Crystals of two elements and their formation energy and mean nearest-neighbour distance

The table lists 12 crystals of two elements together with their formation energy and mean nearest-neighbour distance, as calculated with RPBE in Quantum ESPRESSO 7.5. The mean atomic mass is not a calculated result. It follows directly from the formula.

| crystal | structure | mean atomic mass (u) | formation energy (eV/atom) | mean nearest-neighbour distance (Å) |
|---|---|---|---|---|
| HfBe5 | P6/mmm | 37.3 | -0.226 | 2.255 |
| ZnO | zinc blende | 40.7 | -1.330 | 2.030 |
| ZnO | P4_2/mnm | 40.7 | -1.323 | 1.997 |
| MoN | WC type | 55.0 | -0.160 | 2.193 |
| MnCo | CsCl type | 56.9 | -0.024 | 2.493 |
| InP | zinc blende | 72.9 | -0.235 | 2.601 |
| SiSn3 | P3m1 | 96.1 | 0.138 | 2.718 |
| WN | wurtzite | 98.9 | 0.076 | 2.012 |
| LuS | zinc blende | 103.5 | -1.429 | 2.599 |
| LuS | rock salt | 103.5 | -1.739 | 2.703 |
| GeSn3 | P3m1 | 107.2 | 0.053 | 2.772 |
| PdSb | P6_3/mmc | 114.1 | -0.166 | 2.698 |

Knowing the formation energy of a crystal in this table tells us little about its mean nearest-neighbour distance. None of the other crystals reaches the formation energy of SiSn3, which is 0.138 eV/atom, and none goes below that of LuS (rock salt), which is -1.739 eV/atom.